# Crystals that contain phosphorus: estimated Vickers hardness, elastic constant C33 and maximum zone-centre phonon frequency without LO shift

For 7 crystals that contain phosphorus I ran PBEsol calculations in the unnamed code. The table gives the resulting estimated Vickers hardness, elastic constant C33 and maximum zone-centre phonon frequency without LO shift.

| crystal | estimated Vickers hardness (GPa) | C33 (GPa) | max. phonon at Γ, no LO shift (cm⁻¹) |
|---|---|---|---|
| B3AsPN (P3m1) | 16.39 | 493.7 | 955.5 |
| AlGa3InP5 (R3m) | 6.90 | 164.2 | 450.5 |
| AlGa2In2P5 (R3m) | 6.17 | 151.8 | 436.9 |
| GaIn4P5 (R3m) | 5.21 | 133.8 | 357.3 |
| GaIn5P6 (P31m) | 5.18 | 138.2 | 347.9 |
| GaIn2As2P (I-4m2) | 4.90 | 92.7 | 311.8 |
| In5Sb2P3 (I-4m2) | 3.86 | 77.1 | 298.8 |

The estimated Vickers hardness and the elastic constant C33 tend to rise together in this table. One exception: GaIn4P5 has a higher estimated Vickers hardness than GaIn5P6, 5.21 GPa against 5.18 GPa, but its elastic constant C33 is lower, 133.8 GPa against 138.2 GPa. B3AsPN has the highest elastic constant C33 in the table, 493.7 GPa. In5Sb2P3 has the lowest, 77.1 GPa.